# Table of maximum gap near the Fermi level, distance to the site's neighbours and change in volume per atom for point defects in crystals that contain selenium

Listed here are 7 point defects in crystals that contain selenium with their maximum gap near the Fermi level, distance to the site's neighbours and change in volume per atom, all calculated with r2SCAN using GPAW.

```
crystal   crystal structure                      defect  max. gap near the Fermi level (eV)  mean distance to neighbours (Å)  change in volume (%)
Be4Te3Se              P-43m  As-doped, cell of 32 atoms                               2.209                           2.2305                 −1.89
VCu3Se4               P-43m                    12.5% As                               0.794                           2.3722                  0.11
Zn6SeS5                P3m1                      20% As                               0.858                           2.4527                  1.85
Zn2TeSe                P3m1                      25% Al                               0.833                           2.5777                  3.56
MgHgTeSe               P3m1                      25% Al                               0.282                           2.6057                  0.68
ZrSe2                P2_1/c                      25% Ta                               0.540                           2.6692                 −3.05
SnPbTeSe                R3m                      25% Cl                               0.469                           3.1484                  2.02
```

On the whole, a larger maximum gap near the Fermi level goes with a smaller distance to the site's neighbours. Zn6SeS5 with 20% As is an exception: its maximum gap near the Fermi level is larger than that of VCu3Se4 with 12.5% As (0.858 eV against 0.794 eV), yet its distance to the site's neighbours is larger (2.4527 Å against 2.3722 Å). The maximum gap near the Fermi level ranges from 0.282 eV for MgHgTeSe with 25% Al to 2.209 eV for As-doped Be4Te3Se.